**Maximum zone-centre phonon frequency without LO shift, band gap, lattice parameter a and density of crystals of space group Pmmm that contain hydrogen**

The table lists maximum zone-centre phonon frequency without LO shift, band gap, lattice parameter a and density for 7 crystals of space group Pmmm that contain hydrogen, all calculated at the PBE level with VASP 6.6.1.

| crystal | max. phonon at Γ, no LO shift (cm⁻¹) | band gap (eV) | a (Å) | density (g/cm³) |
|---|---|---|---|---|
| ScNbH2 | 1406.27 | 0.000 | 3.069 | 5.0 |
| ScVH2 | 1436.85 | 0.000 | 2.921 | 3.9 |
| ScTaH2 | 1447.25 | 0.000 | 3.055 | 8.2 |
| Cs3NaH4 | 765.14 | 1.674 | 4.203 | 3.1 |
| Rb3NaH4 | 781.09 | 2.389 | 4.029 | 2.4 |
| K3NaH4 | 800.96 | 2.850 | 3.857 | 1.4 |
| NaLi3H4 | 1128.78 | 3.328 | 2.979 | 1.0 |

Between ScVH2 (2.921 Å) and Cs3NaH4 (4.203 Å) lies the whole spread of lattice parameter a in this table. Broadly, where the maximum zone-centre phonon frequency without LO shift is higher, the lattice parameter a is smaller.

Not every pair fits. ScNbH2 has 1406.27 cm⁻¹ for the maximum zone-centre phonon frequency without LO shift and NaLi3H4 has 1128.78 cm⁻¹, but the lattice parameter a of ScNbH2 (3.069 Å) is larger than that of NaLi3H4 (2.979 Å). Series with one element replaced by the next heavier one in its group: K3NaH4 3.857 Å, Rb3NaH4 4.029 Å, Cs3NaH4 4.203 Å. The lattice parameter a increases at each step. Mean lattice parameter a: 3.767 Å for the 4 crystals that contain sodium, 3.015 Å for all others.